For 6 crystals of space group P-6m2 that contain sulfur, we collect here the maximum atomic spin moments as obtained from HSE06 calculations carried out in the unnamed code. The structures used here had previously been relaxed with PBE+D3(BJ). The mean atomic mass listed in the table follows from the formula alone and was not computed.

```
crystal	max. spin moment of an atom (μB)	mean atomic mass (u)
VReMo2S8	0.930	57.1
TiTeS	0.317	69.2
VMoS4	0.988	45.9
V2WMoS8	0.986	53.2
VWS4	0.988	60.5
ReMoSe2S2	0.630	84.0
```

On the whole, the maximum atomic spin moment is smaller where the mean atomic mass is higher, although the trend is not strict. Among the departures from this tendency is VWS4. Its mean atomic mass of 60.5 u exceeds the 53.2 u of V2WMoS8, whereas its maximum atomic spin moment (0.988 μB) is larger than the 0.986 μB found for V2WMoS8.